# Density of states at the Fermi level and Fermi velocity for a set of crystals that contain aluminium

For 7 crystals that contain aluminium, density of states at the Fermi level and Fermi velocity were computed with the unnamed plane-wave code at the PBE level and are collected below.

| crystal | structure | DOS at the Fermi level (states/eV per atom) | mean Fermi velocity (×10⁵ m/s) |
|---|---|---|---|
| AlAg | Pmmn | 0.232 | 9.445 |
| Al2CuAg | P2/m | 0.322 | 9.066 |
| TiAl2 | I4/mmm | 0.501 | 5.231 |
| Mn2AlGa | Pmmm | 0.508 | 4.277 |
| AlGaCo2 | P4/mmm | 0.518 | 2.564 |
| NbAlMo2 | Heusler | 0.873 | 4.187 |
| AlGaFe2 | P4/mmm | 1.127 | 2.634 |

Among all entries, AlGaFe2 has the highest density of states at the Fermi level at 1.127 states/eV per atom, while AlAg has the lowest at 0.232 states/eV per atom. In general, Fermi velocity falls as density of states at the Fermi level rises in this set. This does not hold for NbAlMo2 and AlGaCo2: NbAlMo2 has the higher density of states at the Fermi level (0.873 states/eV per atom against 0.518 states/eV per atom), but its Fermi velocity is higher (4.187 ×10⁵ m/s against 2.564 ×10⁵ m/s).